Calculated degree of spin polarisation near the Fermi level and net spin moment per atom of crystals that contain tantalum

This table contains degree of spin polarisation near the Fermi level and net spin moment per atom of 6 crystals that contain tantalum, computed at the LDA level with FLEUR MaX-R8.1.

| crystal | degree of spin polarisation (%) | net moment per atom (μB) |
|---|---|---|
| TaNbCrC3 (P3m1) | 38.88 | 0.213 |
| TaMnAlRu (F-43m) | 48.34 | 0.191 |
| Ta2MnFe (P4/mmm) | 45.70 | 0.150 |
| ScTa2Fe (P4/mmm) | 1.32 | 0.132 |
| ZrTa2Fe (P4/mmm) | 4.00 | 0.110 |
| HfTa2Fe (P4/mmm) | 0.58 | 0.102 |

Where the net spin moment per atom is larger, the degree of spin polarisation near the Fermi level is usually higher too. An exception is seen for TaNbCrC3 and TaMnAlRu: TaNbCrC3 has the larger net spin moment per atom of the two (0.213 μB against 0.191 μB), yet its degree of spin polarisation near the Fermi level is lower (38.88 % against 48.34 %). The highest degree of spin polarisation near the Fermi level in the table is found for TaMnAlRu (48.34 %), the lowest for HfTa2Fe (0.58 %).